The table lists the gap between filled and empty levels, maximum shift of a host atom and defect formation energy of 11 point defects in crystals that contain oxygen. The values were calculated with PBE in VASP 6.6.1.

```
crystal    crystal structure                                                                             defect  gap between filled and empty levels (eV)  max. shift of a host atom (Å)  defect formation energy (eV)
MgO                rock salt                                                   O interstitial, cell of 55 atoms                                      3.95                           0.70                         8.061
TaInSi2O8              I-4m2                                                   O interstitial, cell of 37 atoms                                      3.07                           0.48                         2.525
Ga2O3                   C2/m                                                   O interstitial, cell of 31 atoms                                      1.74                           0.49                         5.291
Mg2Cd3O5                C2/m                                O vacancy (next to 2 Cd and 4 Mg), cell of 29 atoms                                      1.14                           0.72                         3.929
CdSnO3                  C2/m                                O vacancy (next to 1 Cd and 2 Sn), cell of 29 atoms                                      1.06                           0.48                         3.301
ZrHfO4                 P-4m2                                                  Zr interstitial, cell of 25 atoms                                      0.92                           0.20                         3.743
Y2TaNbO8                  C2                                          O vacancy (site 3 of 4), cell of 23 atoms                                      0.89                           0.26                         6.249
Mg3ZnO4                P-42m  Mg vacancy (site 2 of 2), −1% biaxial strain in the (001) plane, cell of 31 atoms                                      0.00                           0.26                         8.271
LaScAl2O6               Imm2                                                       La vacancy, cell of 39 atoms                                      0.00                           0.12                        12.222
Ag5HgSbO6              P-31c                                         Ag vacancy (3-fold site), cell of 25 atoms                                      0.00                           0.24                         0.894
TaNbO5                    Cm                                                   H interstitial, cell of 29 atoms                                      0.00                           0.33                         0.343
```

Among these crystals, the maximum shift of a host atom is largest for the O vacancy in Mg2Cd3O5 and smallest for the La vacancy in LaScAl2O6. The values are 0.72 Å and 0.12 Å. Crystals with a larger maximum shift of a host atom mostly have a larger gap between filled and empty levels as well. Compare the H interstitial in TaNbO5 and the Zr interstitial in ZrHfO4. The maximum shift of a host atom is 0.33 Å for the H interstitial in TaNbO5 and 0.20 Å for the Zr interstitial in ZrHfO4. The gap between filled and empty levels is 0.00 eV for the H interstitial in TaNbO5 and 0.92 eV for the Zr interstitial in ZrHfO4. So the H interstitial in TaNbO5 has the larger maximum shift of a host atom but the smaller gap between filled and empty levels. The table holds 3 crystals that contain magnesium. The mean maximum shift of a host atom is 0.56 Å for these and 0.33 Å for the rest. Only neutral defects are considered. The pure elements serve as the source and sink of the exchanged atoms.